Values of maximum atomic spin moment and gap between filled and empty levels in a set of point defects in crystals that contain mercury

We calculated the maximum atomic spin moment and gap between filled and empty levels of 8 point defects in crystals that contain mercury with HSE06, using VASP, and list them in the following table. All calculations used structures relaxed beforehand with r2SCAN.

| crystal | crystal structure | defect | max. spin moment of an atom (μB) | gap between filled and empty levels (eV) |
|---|---|---|---|---|
| GaCuHg2Se4 | I-42m | Cu-on-Ga antisite, cell of 32 atoms | 0.0 | 0.0 |
| Zn4Hg2TeSe5 | P3m1 | 25% Tl | 0.2 | 0.0 |
| InHgAsSe | R3m | Ti-doped, cell of 28 atoms | 0.9 | 0.3 |
| Cd2HgTe2Se | P3m1 | Mn-doped, cell of 24 atoms | 4.5 | 0.3 |
| ZnCd2Hg3Te3S3 | Cm | Te-on-Hg antisite (site 1 of 2), cell of 36 atoms | 0.0 | 0.6 |
| Al2Hg3S6 | R3 | Sn-doped, cell of 33 atoms | 0.2 | 0.7 |
| Cd5HgSe5S | R3 | Sb-doped, cell of 48 atoms | 0.4 | 0.8 |
| HgS | P3_221 | As-doped, cell of 24 atoms | 0.4 | 1.1 |

For the 4 crystals that contain sulfur, the mean gap between filled and empty levels comes to 0.8 eV. The other crystals average 0.1 eV. The values of gap between filled and empty levels scatter without a clear dependence on maximum atomic spin moment.